Maximum atomic spin moment and formation energy for crystals of space group Cmmm

The table gives maximum atomic spin moment and formation energy for 12 crystals of space group Cmmm, calculated with PBE in VASP 6.6.1. Mean atomic mass is taken from the formula rather than calculated.

```
crystal    mean atomic mass (u)  max. spin moment of an atom (μB)  formation energy (eV/atom)
MnZnH4                    20.72                              2.79                        0.24
MnW                      119.39                              1.60                        0.12
Fe3Co2Pd                  65.30                              2.91                        0.03
Mn3Ni4Pd                  63.25                              3.54                       −0.07
MnNi9Pt2                  81.11                              3.39                       −0.08
Lu4Ni13C4                 71.95                              0.00                       −0.36
CrPS2O2                   29.85                              2.94                       −0.78
Ba2YCo4O8                 48.49                              2.05                       −1.77
BaMn2O3                   49.20                              3.54                       −1.78
TaV4RuO12                 37.65                              1.04                       −2.27
V3WO8                     38.72                              1.59                       −2.30
KLaCrO4                   42.00                              2.24                       −2.39
```

No clear pattern links the formation energy to the maximum atomic spin moment among these crystals.